## Effective hole mass, mean nearest-neighbour distance and density in crystals that contain bismuth, computed values

Using GPAW with PBEsol, effective hole mass, mean nearest-neighbour distance and density were calculated for 13 crystals that contain bismuth. The table gives the results.

| crystal | structure | hole mass (mₑ) | mean nearest-neighbour distance (Å) | density (g/cm³) |
|---|---|---|---|---|
| Al2FeBiO6 | R3 | 1.72 | 1.950 | 6.7 |
| Mn2CuBiSe4 | Cm | 1.24 | 2.457 | 6.1 |
| Sc2BiBrO4 | P4/mmm | 1.23 | 2.172 | 5.1 |
| Sc2BiIO4 | P4/mmm | 1.02 | 2.202 | 5.4 |
| ScAl2BiO6 | I-42m | 0.98 | 1.969 | 6.7 |
| NbFeBi | half-Heusler | 0.94 | 2.602 | 10.9 |
| BaLaBiI8 | C2 | 0.81 | 3.259 | 6.0 |
| BiSbS3 | C2 | 0.62 | 2.559 | 5.8 |
| Bi4Te3S3 | Cm | 0.52 | 2.914 | 7.5 |
| AuBiS2 | P-6m2 | 0.47 | 2.411 | 7.1 |
| NaBiPI | R3m | 0.44 | 2.916 | 5.6 |
| LiTl2BiCl6 | P4/mmm | 0.18 | 2.720 | 4.8 |
| BaLiBi | P-6m2 | 0.08 | 3.101 | 6.0 |

Of all entries, Al2FeBiO6 has the largest effective hole mass (1.72 mₑ) and BaLiBi the smallest (0.08 mₑ). The mean nearest-neighbour distance mostly runs against the effective hole mass here, with some exceptions. BaLaBiI8 and LiTl2BiCl6 go against this: BaLaBiI8 has the larger effective hole mass (0.81 mₑ against 0.18 mₑ), yet its mean nearest-neighbour distance is larger, 3.259 Å against 2.720 Å. Mn2CuBiSe4 is a further exception: its effective hole mass of 1.24 mₑ is larger than the 0.98 mₑ of ScAl2BiO6, yet its mean nearest-neighbour distance, 2.457 Å, is larger than that of ScAl2BiO6 (1.969 Å). Splitting the table, the 4 crystals that contain oxygen give a mean effective hole mass of 1.24 mₑ, and the remaining ones 0.59 mₑ.